For 6 crystals of space group P3m1 that contain phosphorus, the density and mean nearest-neighbour distance were calculated with GFN1-xTB using tblite. The results are given below. The mean atomic mass in the table is taken from the chemical formula, not from the calculations.

\begin{tabular}{lrrr}
\hline
crystal & mean atomic mass (u) & density (g/cm³) & mean nearest-neighbour distance (Å) \\
\hline
Al2B6AsP7 & 25.7 & 2.995 & 2.0508 \\
Al4GaInP6 & 39.9 & 2.960 & 2.4135 \\
AlGa3In4P8 & 59.0 & 4.087 & 2.4465 \\
Ga4AsP3 & 55.8 & 4.056 & 2.4487 \\
GaIn3P4 & 67.3 & 4.407 & 2.5194 \\
In4SbAs2P & 95.2 & 5.433 & 2.6354 \\
\hline
\end{tabular}

The highest density in the table belongs to In4SbAs2P, at 5.433 g/cm³. The lowest density belongs to Al4GaInP6, at 2.960 g/cm³. Crystals with a higher density tend to have a higher mean atomic mass. Al2B6AsP7 and Al4GaInP6 run against this tendency: Al2B6AsP7 has the higher density (2.995 g/cm³ against 2.960 g/cm³), yet its mean atomic mass is lower (25.7 u against 39.9 u). Density is the ratio of mean atomic mass to volume per atom. If these are given in u and Å³, the factor 1.6605 converts the ratio to g/cm³.